The density and volume per atom given here for 10 crystals that contain antimony are computed values. They come from PBE calculations carried out with SIESTA. The column for mean atomic mass needs no calculation. The formula of each crystal determines it.

| crystal | density (g/cm³) | volume per atom (Å³) | mean atomic mass (u) |
|---|---|---|---|
| HgSb (Pbca) | 8.76 | 30.5 | 161 |
| Bi3Sb5 (Cm) | 7.42 | 34.5 | 154 |
| LaRhSb (P-62m) | 8.49 | 23.7 | 121 |
| Ga2BiSb (I-42d) | 6.04 | 32.3 | 118 |
| CdSb (Pbca) | 6.40 | 30.4 | 117 |
| GeSb2Te3Se (Imm2) | 5.70 | 32.4 | 111 |
| In8Sb3P5 (Pm) | 4.92 | 30.3 | 90 |
| AlGa2Sb2As (Imm2) | 4.75 | 28.3 | 81 |
| Mn2Sb (P4/nmm) | 7.31 | 17.6 | 77 |
| AlGa5Sb3P3 (R3) | 4.48 | 25.8 | 69 |

Sorting by density roughly sorts the crystals by mean atomic mass as well. Where the density is higher, the mean atomic mass is usually higher. Mn2Sb and GeSb2Te3Se run against this trend. Mn2Sb has the higher density (7.31 g/cm³ against 5.70 g/cm³). Yet its mean atomic mass is lower, at 77 u against 111 u.

GeSb2Te3Se has heavier atoms than Mn2Sb but is still the less dense crystal. This follows entirely from the room its atoms take up. The volume per atom of GeSb2Te3Se is 32.4 Å³, while that of Mn2Sb is 17.6 Å³. Of all crystals listed, HgSb has the highest density (8.76 g/cm³). AlGa5Sb3P3 has the lowest density (4.48 g/cm³). Some of these crystals exist only on paper. Calculations of this kind do not show whether all of them can be made.